Table of formation energy and Young's modulus for crystals with the rock-salt structure that contain sulfur

The following entries cover 9 crystals with the rock-salt structure that contain sulfur. Their formation energy and Young's modulus are calculated values, obtained with r2SCAN in GPAW.

```
crystal  formation energy (eV/atom)  Young's modulus (GPa)
BaS                          −2.426                   66.1
PbS                          −0.686                   82.1
SnS                          −0.409                   84.8
SrS                          −2.484                   86.1
PtS                          −0.069                  107.2
GeS                          −0.172                  128.2
YS                           −2.310                  128.6
ZnS                          −0.686                  134.4
ScS                          −2.151                  149.1
```

The Young's modulus is highest for ScS and lowest for BaS, the two values being 149.1 GPa and 66.1 GPa. The formation energy and the Young's modulus show no clear relation in this table. For GeS 128.2 GPa, SnS 84.8 GPa, PbS 82.1 GPa, where one element moves down its group, the Young's modulus diminishes throughout.